Listed below are 7 point defects in crystals that contain carbon together with their maximum shift of a host atom and gap between filled and empty levels. Each value comes from a calculation with GFN1-xTB in tblite.

```
crystal	crystal structure	defect	max. shift of a host atom (Å)	gap between filled and empty levels (eV)
SiC	wurtzite	Li interstitial, −0.75% biaxial strain in the (0001) plane, cell of 49 atoms	0.10	0.000
GeSiC2	R3m	Cu interstitial, cell of 29 atoms	0.11	0.000
Si5SnC6	P3m1	H interstitial, cell of 37 atoms	0.18	0.000
Si4SnC5	I-4	C-on-Si antisite, cell of 40 atoms	0.30	1.985
Si7SnC8	Pm	Si interstitial, cell of 33 atoms	0.81	0.474
Si4PbC5	R3m	Pb interstitial, cell of 31 atoms	1.53	1.034
GeC	P-6m2	Ge interstitial, cell of 37 atoms	2.15	0.547
```

In most cases, a larger gap between filled and empty levels goes together with a larger maximum shift of a host atom. One exception: the C-on-Si antisite in Si4SnC5 has a larger gap between filled and empty levels than the Ge interstitial in GeC (1.985 eV against 0.547 eV), while the maximum shift of a host atom of the C-on-Si antisite in Si4SnC5 is smaller (0.30 Å against 2.15 Å).